### Elastic constant C12, minimum optical phonon frequency and maximum zone-centre phonon frequency without LO shift of crystals of space group P3m1

The table below collects the elastic constant C12, minimum optical phonon frequency and maximum zone-centre phonon frequency without LO shift for 11 crystals of space group P3m1, computed with PET-OMat-S in UPET.

| crystal | C12 (GPa) | min. optical phonon at Γ (cm⁻¹) | max. phonon at Γ, no LO shift (cm⁻¹) |
|---|---|---|---|
| Al2InBi3 | 24 | 21.49 | 272 |
| CuAuI2 | 27 | 21.84 | 142 |
| ZnCd2CuO4 | 84 | 33.86 | 521 |
| Ni2Cu3Au4Sn3 | 108 | 21.61 | 205 |
| NiPdRuSi6 | 118 | 56.47 | 348 |
| AlCo2Cu | 124 | 90.26 | 322 |
| HfTa2SiC2 | 126 | 79.32 | 629 |
| ZrHfVN3 | 140 | 115.14 | 535 |
| B2AsN | 146 | 179.87 | 873 |
| HfTiMoN3 | 173 | 103.23 | 522 |
| Al2B2AsN3 | 223 | 104.55 | 1053 |

As a rough rule in this table, a higher minimum optical phonon frequency goes along with a higher elastic constant C12, with some exceptions. One exception is ZrHfVN3 against HfTiMoN3: ZrHfVN3 has the higher minimum optical phonon frequency (115.14 cm⁻¹ against 103.23 cm⁻¹), yet its elastic constant C12 is lower, 140 GPa against 173 GPa. A pair worth pointing out is Al2InBi3 and Ni2Cu3Au4Sn3, whose minimum optical phonon frequency is nearly equal at 21.49 cm⁻¹ and 21.61 cm⁻¹ while their elastic constant C12 clearly isn't, at 24 GPa and 108 GPa. On average, the 4 crystals that contain nitrogen come to an elastic constant C12 of 170 GPa, while the remaining crystals average 87 GPa. Nothing in the table has an elastic constant C12 above that of Al2B2AsN3, 223 GPa, or below that of Al2InBi3, 24 GPa.